## Calculated formation energy, volume per atom and density for crystals of space group C2 that contain tungsten

Here are 6 crystals of space group C2 that contain tungsten with their formation energy, volume per atom and density, calculated with PBEsol using GPAW. As for the mean atomic mass, that is taken from the formula rather than calculated.

| crystal | mean atomic mass (u) | formation energy (eV/atom) | volume per atom (Å³) | density (g/cm³) |
|---|---|---|---|---|
| TaNb2Al2W3 | 121.5 | -0.12 | 16.1 | 12.56 |
| Ti2CuW3 | 118.5 | 0.22 | 15.3 | 12.87 |
| Ti2TaAl2W3 | 110.3 | -0.12 | 15.7 | 11.65 |
| W2Mo4Si3 | 92.9 | 0.37 | 17.4 | 8.89 |
| W2MoSi3Ge3 | 85.1 | -0.21 | 14.1 | 10.02 |
| W2MoSi4Ge2 | 80.1 | -0.28 | 13.9 | 9.61 |

On the whole, the volume per atom rises with the formation energy in this table. Compare Ti2CuW3 with TaNb2Al2W3. The formation energy of Ti2CuW3 is higher (0.22 eV/atom against -0.12 eV/atom), and still its volume per atom of 15.3 Å³ is smaller than that of TaNb2Al2W3, which is 16.1 Å³. The largest volume per atom belongs to W2Mo4Si3 (17.4 Å³), while W2MoSi4Ge2 has the smallest (13.9 Å³).